## Crystals of the WC type: density, lattice parameter c and mean nearest-neighbour distance

SIESTA calculations at the BLYP level gave the density, lattice parameter c and mean nearest-neighbour distance of 8 crystals of the WC type shown in the table.

| crystal | density (g/cm³) | c (Å) | mean nearest-neighbour distance (Å) |
|---|---|---|---|
| MoN | 8.551 | 2.89 | 2.2204 |
| MoC | 8.241 | 2.86 | 2.2298 |
| TaN | 14.359 | 2.93 | 2.2598 |
| HfN | 12.756 | 2.94 | 2.3326 |
| VN | 5.993 | 2.68 | 2.0929 |
| WC | 14.871 | 2.88 | 2.2349 |
| TaC | 13.324 | 2.90 | 2.3011 |
| MoP | 6.831 | 3.23 | 2.5070 |

MoP has the largest lattice parameter c (3.23 Å) and VN the smallest (2.68 Å). A larger mean nearest-neighbour distance usually goes together with a larger lattice parameter c in this table. This does not hold for MoC and MoN: MoC has the larger mean nearest-neighbour distance of the two, 2.2298 Å compared with 2.2204 Å, while its lattice parameter c of 2.86 Å is smaller than the 2.89 Å of MoN.

Volumes calculated with BLYP are usually slightly larger than measured ones, which makes the densities slightly too low.